**Table of density and volume per atom for crystals of space group P4/mmm that contain iodine**

Here I collect 12 crystals of space group P4/mmm that contain iodine and give their density and volume per atom, each calculated with AM05 using SIESTA 5.4.2.

| crystal | density (g/cm³) | volume per atom (Å³) |
|---|---|---|
| CsPbIF2 | 5.156 | 32.526 |
| CsPbIBr2 | 4.621 | 45.053 |
| Rb2CdPbI6 | 4.423 | 47.000 |
| Cs2IBr | 4.416 | 44.433 |
| CsPbICl2 | 4.305 | 41.499 |
| KCdI2Br | 4.163 | 38.708 |
| KGeI2Br | 3.902 | 37.910 |
| KSnI2Br | 3.688 | 44.262 |
| ScP2S4I | 3.114 | 24.135 |
| KBaI2Br | 3.072 | 55.154 |
| K2ICl | 2.513 | 39.735 |
| K2HI | 2.213 | 38.667 |

If I sort the crystals by density, the volumes per atom show no clear pattern along the list. I obtain the density by dividing the mean atomic mass by the volume per atom. If the mass is in u and the volume in Å³, the factor 1.6605 converts the result to g/cm³.

The mean volume per atom is 44.253 Å³ for the 6 crystals that contain bromine and 37.260 Å³ for all other crystals here. In density, ScP2S4I and KBaI2Br are nearly twins (3.114 g/cm³ and 3.072 g/cm³). In volume per atom they are not, with 24.135 Å³ for ScP2S4I and 55.154 Å³ for KBaI2Br. For CsPbIF2 32.526 Å³, CsPbICl2 41.499 Å³, CsPbIBr2 45.053 Å³, where one element is replaced by the next heavier member of its group, the volume per atom goes up every time. Keep in mind that some of these crystals exist only on paper, and that these calculations do not show whether all of them can be made.